This page collects the shear modulus, volume per atom, elastic constant C33 and minimum direct gap of 10 crystals that contain gallium, as calculated with PBE in the unnamed code.

```
crystal             shear modulus (GPa)  volume per atom (Å³)  C33 (GPa)  minimum direct gap (eV)
AlGaCu2O4 (P-3m1)                    68                  10.8      485.8                     1.95
YGa2N3 (P-3m1)                       72                  11.4      368.8                     1.39
Sc4GaN5 (R-3m)                      120                  11.1      413.7                     1.37
GaInAg2O4 (P-6m2)                    34                  13.9      328.0                     1.00
Ga2HgSe4 (I-4)                       18                  27.1       47.9                     0.91
Ga2HgTe4 (I-4)                       15                  33.7       40.0                     0.67
GaAuGeSe4 (I-4)                      19                  25.9       51.5                     0.56
Ti2GaNi2P (R3m)                      79                  14.6      271.1                     0.50
GaBPN (P3m1)                        116                  12.0      415.9                     0.42
Al3GaIn2As6 (P3m1)                   33                  25.5      126.5                     0.24
```

There is a general tendency here: where the elastic constant C33 is higher, the volume per atom is usually smaller. One exception is GaBPN against YGa2N3: GaBPN has the higher elastic constant C33 (415.9 GPa against 368.8 GPa), yet its volume per atom is larger, at 12.0 Å³ compared with 11.4 Å³. The elastic constant C33 ranges from 40.0 GPa for Ga2HgTe4 up to 485.8 GPa for AlGaCu2O4. With PBE, volumes usually come out slightly too large, so the densities are a little on the low side. These results say nothing about whether every crystal here can actually be made. Some are known only from calculations.